Calculated maximum shift of a host atom and outward shift of the neighbours for point defects in crystals that contain nitrogen

This table covers 14 point defects in crystals that contain nitrogen. It gives their maximum shift of a host atom and outward shift of the neighbours, calculated with PET-OMAD-S. The program was UPET.

| crystal | crystal structure | defect | max. shift of a host atom (Å) | mean outward shift of neighbours (Å) |
|---|---|---|---|---|
| LiTa2InN4 | I-4m2 | Ta-on-In antisite, cell of 32 atoms | 0.116 | -0.031 |
| TaVN | P4/nmm | V-on-Ta antisite, cell of 24 atoms | 0.033 | -0.029 |
| Ti2TaWN2 | P4mm | W-on-Ti antisite (site 1 of 2), cell of 24 atoms | 0.045 | 0.007 |
| Hf2InN | P6_3/mmc | Hf-on-In antisite, cell of 32 atoms | 0.051 | 0.008 |
| Ti2CN | Pmmn | N-on-C antisite, cell of 32 atoms | 0.021 | 0.012 |
| Hf2CN | P4/mmm | N-on-C antisite, cell of 32 atoms | 0.026 | 0.021 |
| YScIn2N4 | P4/mmm | Y-on-Sc antisite, cell of 32 atoms | 0.090 | 0.066 |
| Nb2CN | Imma | N-on-C antisite (site 2 of 2), cell of 32 atoms | 0.077 | 0.066 |
| Nb2WCN2 | P3m1 | Nb vacancy (next to 3 C and 3 N), cell of 23 atoms | 0.100 | 0.072 |
| Ga2PN | P3m1 | Ga-on-P antisite, cell of 36 atoms | 0.194 | 0.077 |
| HfTiCN | P4/mmm | Ti vacancy, −1% biaxial strain in the (001) plane, cell of 31 atoms | 0.131 | 0.094 |
| ZrHfN2 | P-6m2 | Hf vacancy, cell of 35 atoms | 0.134 | 0.125 |
| AlGaAsN | P3m1 | Al vacancy (next to 1 N), cell of 31 atoms | 0.384 | 0.384 |
| AlInSbN | P3m1 | In vacancy, cell of 35 atoms | 0.516 | 0.514 |

As a rule, the outward shift of the neighbours is larger where the maximum shift of a host atom is larger. The rule is not strict. Not every pair fits. For the Ta-on-In antisite in LiTa2InN4 the maximum shift of a host atom is 0.116 Å and the outward shift of the neighbours is -0.031 Å. For the N-on-C antisite in Hf2CN they are 0.026 Å and 0.021 Å. The outward shift of the neighbours of the Ta-on-In antisite in LiTa2InN4 is smaller, although its maximum shift of a host atom is larger. The largest outward shift of the neighbours belongs to the In vacancy in AlInSbN, at 0.514 Å. The smallest outward shift of the neighbours belongs to the Ta-on-In antisite in LiTa2InN4, at -0.031 Å.